# Computed values of minimum direct gap and effective hole mass for crystals of four elements

Calculated values of the minimum direct gap and effective hole mass are given below for 19 crystals of four elements. They were obtained with RPBE, using GPAW. All calculations were performed on structures that had been relaxed with PBE beforehand. It should be borne in mind that the mean atomic mass is determined by the chemical formula alone and was not calculated.

| crystal | minimum direct gap (eV) | hole mass (mₑ) | mean atomic mass (u) |
|---|---|---|---|
| Mg2SiGeO6 (R3) | 4.66 | 2.2 | 25 |
| Li2TaNbO6 (P4/m) | 2.42 | 1.8 | 38 |
| Mg2TiSiO6 (R3) | 3.50 | 1.7 | 22 |
| ScAl2BiO6 (R3) | 3.11 | 1.6 | 40 |
| LuAlBi2O6 (R3) | 3.22 | 1.5 | 72 |
| Sr2TiSnO6 (P4/m) | 3.03 | 1.2 | 44 |
| TiMoBi2O8 (C2) | 1.73 | 1.2 | 57 |
| NaLaHf2S6 (Amm2) | 1.47 | 0.8 | 71 |
| TiWBi2O8 (C2) | 2.05 | 0.7 | 65 |
| Na3BiSbCl9 (P3m1) | 2.83 | 0.7 | 51 |
| CsInTeSe (Fmmm) | 1.67 | 0.6 | 114 |
| Si5GeSnC5 (R3) | 2.21 | 0.6 | 33 |
| Y3Sc2InN6 (P3m1) | 1.11 | 0.4 | 46 |
| GaCuPCl (R3m) | 1.47 | 0.4 | 50 |
| Al2In4AsP5 (Pm) | 0.92 | 0.4 | 62 |
| Al2GaAsP2 (Cm) | 1.68 | 0.3 | 43 |
| Al3Ga3AsP5 (P1) | 1.74 | 0.3 | 43 |
| Ga3In4BN8 (Pm) | 0.36 | 0.2 | 49 |
| Ga2In4AsP5 (Pm) | 0.46 | 0.1 | 69 |

As a rule, though not without exceptions, the crystals with the larger effective hole masses are also those with the larger minimum direct gaps. The tendency does not hold for NaLaHf2S6 and Al3Ga3AsP5. Here NaLaHf2S6 has the larger effective hole mass (0.8 mₑ, against 0.3 mₑ for Al3Ga3AsP5), but its minimum direct gap, 1.47 eV, is smaller than the 1.74 eV found for Al3Ga3AsP5. Of all entries, the effective hole mass of Mg2SiGeO6 is the largest, with 2.2 mₑ. The effective hole mass of Ga2In4AsP5 is the smallest, with 0.1 mₑ. Averaged over the 8 crystals that contain oxygen, the effective hole mass amounts to 1.5 mₑ. For the rest of the table the corresponding mean is 0.4 mₑ. The calculations do not establish that every one of these crystals can be made, and a number of them exist only on paper.